# Crystals that contain manganese: net spin moments per atom

For 17 crystals that contain manganese, the net spin moments per atom were calculated with PBE in SIESTA. The values are given below. Prior to these calculations, all structures had been relaxed with LDA. Values of mean atomic mass follow directly from the chemical formula.

| crystal | structure | net moment per atom (μB) | mean atomic mass (u) |
|---|---|---|---|
| Mn2Co4SnSb | R-3m | 1.37 | 73.26 |
| Mn2Co4SiSb | R-3m | 1.33 | 61.93 |
| NbMnGe | P-62m | 0.26 | 73.49 |
| TaMnAlPt | F-43m | 0.18 | 114.49 |
| MnZnTe2 | R3m | 1.24 | 93.88 |
| TaMnAlRu | F-43m | 0.23 | 90.98 |
| Sr2TiMnO6 | Fm-3m | 0.30 | 37.40 |
| MnFeGe2 | P6/mmm | 0.75 | 64.01 |
| MnO | I-4m2 | 0.00 | 35.47 |
| MgMn2S4 | spinel | 0.57 | 37.49 |
| MnFe2Ni5Pt4 | Pmm2 | 1.17 | 103.37 |
| Sr2TiMnS6 | Fm-3m | 0.30 | 47.04 |
| MnZnTe2 | Pnnm | 0.82 | 93.88 |
| MnPt2Se3 | P-3m1 | 0.74 | 113.67 |
| La2Mn3AuSi4 | P-4m2 | 0.64 | 75.19 |
| MnNiP | P-62m | 0.75 | 48.20 |
| MnIr | P4/mmm | 0.56 | 123.58 |

In this set, the net spin moment per atom and the mean atomic mass appear unrelated. The net spin moment per atom of Mn2Co4SnSb, 1.37 μB, is the largest net spin moment per atom in the table. At the other end stands MnO with 0.00 μB. MgMn2S4 and MnIr have nearly the same net spin moment per atom (0.57 μB and 0.56 μB) but clearly different mean atomic masses (37.49 u and 123.58 u).